Calculated minimum direct gap, ionisation energy and electron affinity of films that contain selenium

Calculated minimum direct gap, ionisation energy and electron affinity (method HSE06, code VASP) are tabulated for 9 films that contain selenium. Structure relaxation was done separately, with r2SCAN, before these calculations.

```
crystal	crystal structure	film	minimum direct gap (eV)	ionisation energy (eV)	electron affinity (eV)
Zn4SeS3(11-20)	P3m1	9.6 Å	3.473	6.573	3.100
Zn5Te4Se(010)	Cm	4.2 Å	3.300	5.989	2.688
Zn2BeSe2S(11-20)	P3m1	5.7 Å	3.289	6.542	3.471
BeCdHgSe3(11-20)	P3m1	4.1 Å	2.908	6.502	3.594
ZnCd4Te4Se(11-20)	R3m	8.9 Å	2.196	5.873	3.677
LaCuSeO(100)	P4/nmm	4.0 Å	2.082	4.557	2.475
Sc2GeTe3Se(010)	Imm2	8.7 Å	1.233	4.801	3.882
PbSe2(100)	I4/mcm	6.4 Å	0.653	5.221	4.840
Cd3Se2S(001)	Immm	17.7 Å	0.244	5.390	5.165
```

Electron affinity and minimum direct gap mostly move in opposite directions in this set. The trend does not hold for Zn2BeSe2S(11-20) compared with LaCuSeO(100). With an electron affinity of 3.471 eV against 2.475 eV, Zn2BeSe2S(11-20) still has the larger minimum direct gap, 3.289 eV against 2.082 eV. The electron affinity ranges from 2.475 eV for LaCuSeO(100) to 5.165 eV for Cd3Se2S(001).